## Computed net spin moment per atom and density of states near the Fermi level, films with (0001) faces

Scope: 8 films with (0001) faces. Quantities: net spin moment per atom and density of states near the Fermi level. Method: LDA, run in GPAW 26.7.0. Structural relaxation was done separately, with PBEsol, prior to these calculations.

```
crystal         crystal structure                     film  net moment per atom (μB)  DOS within 0.2 eV of the Fermi level (states/eV per atom)
VSi2(0001)                      –   10 Å, V at the surface                      0.11                                                       0.82
Ni2Au(0001)                     –  12 Å, Au at the surface                      0.38                                                       1.45
Ni(0001)                      hcp                   18.1 Å                      0.62                                                       1.98
CoNiPt(0001)                    –  12 Å, Pt at the surface                      0.87                                                       1.15
LiFe6Ge4(0001)               R-3m                    6.4 Å                      0.92                                                       0.88
CoNi2(0001)                     –  12 Å, Ni at the surface                      0.99                                                       1.32
Co(0001)                 P6_3/mmc                    9.9 Å                      1.59                                                       0.98
FeCo2(0001)                     –  12 Å, Co at the surface                      1.72                                                       1.61
```

For these crystals, the net spin moment per atom is not a useful indicator of the density of states near the Fermi level. The extremes of density of states near the Fermi level are 1.98 states/eV per atom for Ni(0001) and 0.82 states/eV per atom for VSi2(0001). For the 4 crystals that contain nickel, the mean density of states near the Fermi level is 1.48 states/eV per atom, compared with 1.07 states/eV per atom for the others.